The table holds 10 crystals of space group Pm-3m. It lists their transverse speed of sound, minimum direct gap and longitudinal speed of sound. Quantum ESPRESSO 7.5 was used to compute these with PBE.

```
crystal,transverse speed of sound (km/s),minimum direct gap (eV),longitudinal speed of sound (km/s)
Sc3AlN4,6.18,0.44,9.976
Sc3InN4,4.94,0.75,8.241
Mg3ZnO4,4.87,3.20,8.219
Ga3AlN4,4.88,1.05,8.138
Sr3CdF8,2.40,4.86,4.809
BaSr3F8,2.59,6.67,4.808
Li4Br3Cl,2.32,5.19,3.975
Ca3PI3,2.31,1.34,3.946
Pb4SeS3,1.96,0.42,3.455
Pb4Se3S,1.87,0.33,3.289
```

- The longitudinal speed of sound mostly grows with the transverse speed of sound. A few crystals may break this pattern.
- An exception: Ga3AlN4 has a transverse speed of sound of 4.88 km/s, above the 4.87 km/s of Mg3ZnO4. Its longitudinal speed of sound, 8.138 km/s, is lower than the 8.219 km/s of Mg3ZnO4.
- Of all crystals here, Sc3AlN4 has the highest transverse speed of sound. Its value is 6.18 km/s. The lowest transverse speed of sound is that of Pb4Se3S, at 1.87 km/s.
- The 3 crystals that contain nitrogen have a mean transverse speed of sound of 5.33 km/s. The remaining crystals average 2.62 km/s.